Calculated effective electron mass and minimum direct gap of crystals of space group Cm

The table lists the effective electron mass and minimum direct gap of 14 crystals of space group Cm, calculated with LAK in VASP. The crystal structures were relaxed beforehand with r2SCAN. Only the mean atomic mass is not a calculated value. It is derived from the formula.

\begin{tabular}{lrrr}
\hline
crystal & electron mass (mₑ) & mean atomic mass (u) & minimum direct gap (eV) \\
\hline
Hf2Sn2TeS7 & 0.269 & 79 & 0.388 \\
AlGaSbAs & 0.100 & 73 & 0.535 \\
Si11Sn & 0.297 & 36 & 0.545 \\
Si5Ge6Sn & 0.291 & 58 & 0.799 \\
AlIn5As6 & 0.059 & 88 & 0.866 \\
GaAlAs2 & 0.198 & 62 & 1.815 \\
Sc4AsN3 & 0.918 & 37 & 1.909 \\
InAlN2 & 0.221 & 42 & 1.931 \\
CaZn3O4 & 0.265 & 38 & 1.959 \\
BaSrSb2O6 & 0.317 & 56 & 2.262 \\
AlGaIn2O6 & 0.264 & 42 & 2.416 \\
Sc2Al3InCd3O12 & 0.436 & 39 & 2.567 \\
Al3InN4 & 0.276 & 31 & 3.147 \\
ScAlN2 & 1.076 & 25 & 3.305 \\
\hline
\end{tabular}

The effective electron mass is largest for ScAlN2 and smallest for AlIn5As6, with values of 1.076 mₑ and 0.059 mₑ. The mean atomic mass and the effective electron mass tend to move in opposite directions: where the mean atomic mass is higher, the effective electron mass is usually smaller. BaSrSb2O6 and CaZn3O4 break the pattern. BaSrSb2O6 has the higher mean atomic mass, 56 u to 38 u, but its effective electron mass is larger, 0.317 mₑ to 0.265 mₑ. Among the 3 crystals that contain scandium, the effective electron mass averages 0.810 mₑ. The other crystals average 0.232 mₑ.